For 8 crystals that contain niobium, the following table gives the volume per atom, density of states near the Fermi level and elastic constant C33. These values come from calculations with PBEsol, carried out in CP2K. The mean atomic mass requires no calculation of the crystal at all, since it follows from the formula.

| crystal | volume per atom (Å³) | DOS within 0.2 eV of the Fermi level (states/eV per atom) | C33 (GPa) | mean atomic mass (u) |
|---|---|---|---|---|
| NbB2 (P6/mmm) | 9.13 | 0.327 | 460.3 | 38 |
| NbSi2 (P6_222) | 14.54 | 0.364 | 467.7 | 50 |
| TaNbS8 (P422) | 18.39 | 0.225 | 180.4 | 53 |
| Zr2TaNbN4 (P-6m2) | 11.05 | 0.369 | 598.6 | 64 |
| TaNbN2 (P-6m2) | 10.49 | 0.192 | 660.6 | 75 |
| NbGe2 (I4/mmm) | 16.45 | 0.317 | 313.9 | 79 |
| TaNbSe8 (P422) | 22.54 | 0.262 | 133.7 | 91 |
| NbMo2 (CdI2 type) | 16.16 | 0.532 | 337.7 | 95 |

Of all the crystals in the table, TaNbN2 has the highest elastic constant C33, at 660.6 GPa, whereas TaNbSe8 has the lowest elastic constant C33, at 133.7 GPa. As a tendency, the crystals whose elastic constant C33 is higher show a smaller volume per atom, even if a few do not fit. Compare Zr2TaNbN4 with NbB2: Zr2TaNbN4 has the higher elastic constant C33, 598.6 GPa against 460.3 GPa, while its volume per atom of 11.05 Å³ is larger than the 9.13 Å³ of NbB2.